# Poisson's ratio, shear modulus, longitudinal speed of sound and bulk modulus for crystals of space group P31m

Here is what I got for 12 crystals of space group P31m. The table lists their Poisson's ratio, shear modulus, longitudinal speed of sound and bulk modulus, all calculated with PET-OMAD-S in UPET 0.3.1.

```
crystal,Poisson's ratio,shear modulus (GPa),longitudinal speed of sound (km/s),bulk modulus (GPa)
TaWCN,0.2334,222.5,6.44,343.1
Ti3Ta3Si2B,0.2471,106.0,5.77,174.2
Al2Ga3InSb6,0.2827,24.7,3.97,48.6
GaIn5P6,0.2942,31.5,4.80,66.1
Al6P5N,0.3034,42.6,7.77,94.1
Zn6Te2SeS3,0.3045,27.6,4.41,61.5
Sr3Zn6Sb3As2P,0.3255,20.9,3.80,53.0
Zn3Hg3TeSe2S3,0.3495,19.2,3.54,57.5
Sr3Zn6Sb5As,0.3513,16.0,3.47,48.5
CdHg5Te6,0.3731,10.6,2.64,38.4
Cd6Se5S,0.3737,14.5,3.61,52.6
Ca6Bi3Br2Cl,0.3815,6.8,2.91,26.3
```

I get the highest shear modulus for TaWCN, 222.5 GPa, and the lowest shear modulus for Ca6Bi3Br2Cl, 6.8 GPa. As a rough trend, the entries with a higher shear modulus also have a higher longitudinal speed of sound. I'd point to TaWCN and Al6P5N as one exception. The shear modulus is 222.5 GPa for TaWCN and 42.6 GPa for Al6P5N, while the longitudinal speed of sound is 6.44 km/s for TaWCN and 7.77 km/s for Al6P5N, so the longitudinal speed of sound of TaWCN is lower despite its higher shear modulus.